Calculations with PBEsol in VASP 6.6.1 have given us the elastic constant C13 and formation energy of 6 crystals that contain magnesium, which are set out in the table below.

| crystal | structure | C13 (GPa) | formation energy (eV/atom) |
|---|---|---|---|
| Mg6WSO12 | R-3 | 104.14 | -2.37 |
| Mg4SiSnO8 | P3m1 | 62.46 | -2.51 |
| MgCdS2 | I-42d | 53.35 | -1.02 |
| Mg2TeS | I-42d | 41.03 | -1.09 |
| MgCd5Te4Se2 | P3m1 | 30.40 | -0.50 |
| KLiMgTe2 | I-4m2 | 9.74 | -1.01 |

Looking across the table, the elastic constant C13 and the formation energy mostly move in opposite directions, so that a higher elastic constant C13 usually comes with a lower formation energy. Against this trend, Mg6WSO12 combines a higher elastic constant C13 than Mg4SiSnO8 (104.14 GPa versus 62.46 GPa) with a formation energy that is higher (-2.37 eV/atom versus -2.51 eV/atom). The highest formation energy in the table belongs to MgCd5Te4Se2 (-0.50 eV/atom), and the lowest to Mg4SiSnO8 (-2.51 eV/atom).